## Calculated elastic constant C12 and elastic constant C44 for crystals that contain sulfur

The table below gives the elastic constant C12 and elastic constant C44 of 9 crystals that contain sulfur, calculated with PBE in VASP 6.6.1.

| crystal | C12 (GPa) | C44 (GPa) |
|---|---|---|
| MnS (R-3m) | 46.8 | 41.13 |
| ZnBe3Te2S2 (R3m) | 39.6 | 36.74 |
| Al2CuAgS4 (I-4) | 58.6 | 35.54 |
| Cu2S (antifluorite) | 88.9 | 30.60 |
| SnSO (P2_13) | 87.8 | 15.07 |
| Na3SI (Pm-3m) | 6.6 | 8.15 |
| Li3SbS4 (P-43m) | 2.1 | 3.80 |
| Li3NbS4 (P-43m) | 1.5 | 3.75 |
| Ni2SeS (P-6m2) | 123.9 | 3.37 |

Of the crystals listed, Ni2SeS has the highest elastic constant C12, at 123.9 GPa, and Li3NbS4 the lowest elastic constant C12, at 1.5 GPa. Within this set, knowing the elastic constant C44 of a crystal says little about its elastic constant C12.